The table below lists the density, mean nearest-neighbour distance and formation energy of 7 crystals that contain nitrogen, calculated with PET-OMat-S in UPET.

| crystal | density (g/cm³) | mean nearest-neighbour distance (Å) | formation energy (eV/atom) |
|---|---|---|---|
| Lu3N2 (R-3m) | 10.94 | 2.337 | -1.48 |
| CrWCN (I-4m2) | 11.19 | 2.101 | -0.03 |
| Ga2InN3 (C222_1) | 6.27 | 2.009 | -0.30 |
| BaSi6N8 (Imm2) | 3.77 | 1.797 | -1.18 |
| Al2Ga3BN6 (P3m1) | 4.82 | 1.796 | -0.81 |
| Si2GeN4 (P2_1/m) | 3.89 | 1.757 | -0.80 |
| AlB5N6 (P31m) | 3.44 | 1.596 | -1.14 |

Looking down the columns, the crystals with the higher density usually also have the larger mean nearest-neighbour distance. CrWCN and Lu3N2 go against this. The density of CrWCN is higher (11.19 g/cm³ against 10.94 g/cm³), but its mean nearest-neighbour distance is smaller than that of Lu3N2 (2.101 Å against 2.337 Å). CrWCN has the highest density in the table, 11.19 g/cm³, and AlB5N6 the lowest, 3.44 g/cm³.